**Shear modulus and elastic constant C33 in crystals that contain hafnium**

This table covers 7 crystals that contain hafnium. Its columns give the shear modulus and elastic constant C33. The numbers come from GFN1-xTB calculations run in tblite 0.8.0.

| crystal | structure | shear modulus (GPa) | C33 (GPa) |
|---|---|---|---|
| HfV5CN5 | P3m1 | 75.51 | 278 |
| HfTi3CN3 | R3m | 110.47 | 360 |
| HfTi4N5 | R-3m | 109.04 | 362 |
| HfTi5CN5 | P3m1 | 112.12 | 372 |
| HfTi3CN3 | P4mm | 120.68 | 375 |
| HfTi3C3N | R3m | 126.41 | 396 |
| HfSi5N8 | R-3m | 153.48 | 430 |

The elastic constant C33 and the shear modulus tend to move together. Where the elastic constant C33 is higher, the shear modulus is usually higher too. A few crystals may not follow this. Not every crystal follows this trend. Compare HfTi4N5 with HfTi3CN3 (R3m). HfTi4N5 has the higher elastic constant C33 of the two, 362 GPa against 360 GPa. Yet its shear modulus is lower, 109.04 GPa against 110.47 GPa.

Not every crystal here has been made. Some exist only on paper, and calculations of this kind cannot tell us which ones can be.